The table below lists the mean nearest-neighbour distance, bulk modulus and formation energy of 14 crystals of space group Pm. All values were calculated with PET-OMat-S in UPET.

\begin{tabular}{lrrr}
\hline
crystal & mean nearest-neighbour distance (Å) & bulk modulus (GPa) & formation energy (eV/atom) \\
\hline
ZrZnAl2N4 & 1.94 & 158.0 & -1.1072 \\
Y2Al3Ga3N8 & 1.96 & 146.9 & -0.9888 \\
Ta2VMoP4 & 2.46 & 164.5 & -0.7336 \\
PtIrSi2 & 2.42 & 196.8 & -0.7205 \\
ZrHfV2Si4 & 2.51 & 155.5 & -0.6135 \\
Ni3PdPt4Si8 & 2.37 & 166.3 & -0.5741 \\
NiPdPt2Si4 & 2.39 & 161.9 & -0.5669 \\
VCo4Ni3Si4 & 2.33 & 201.4 & -0.4502 \\
CoPd4PtGe3 & 2.52 & 148.0 & -0.3594 \\
Ga5As2P2N & 2.25 & 73.8 & -0.2512 \\
Al3Ga4InSb6As2 & 2.61 & 47.7 & -0.1770 \\
Mn3PdIrMo3 & 2.54 & 192.5 & -0.0098 \\
Ge12SnPb3 & 2.56 & 47.2 & 0.1267 \\
In3BSb4 & 2.59 & 44.1 & 0.1576 \\
\hline
\end{tabular}

The formation energy ranges from -1.1072 eV/atom for ZrZnAl2N4 to 0.1576 eV/atom for In3BSb4. In most cases, a higher formation energy goes together with a larger mean nearest-neighbour distance. A comparison of Ga5As2P2N with Ta2VMoP4 runs against this tendency: Ga5As2P2N has a higher formation energy (-0.2512 eV/atom against -0.7336 eV/atom), and yet its mean nearest-neighbour distance, 2.25 Å, is smaller than the 2.46 Å of Ta2VMoP4.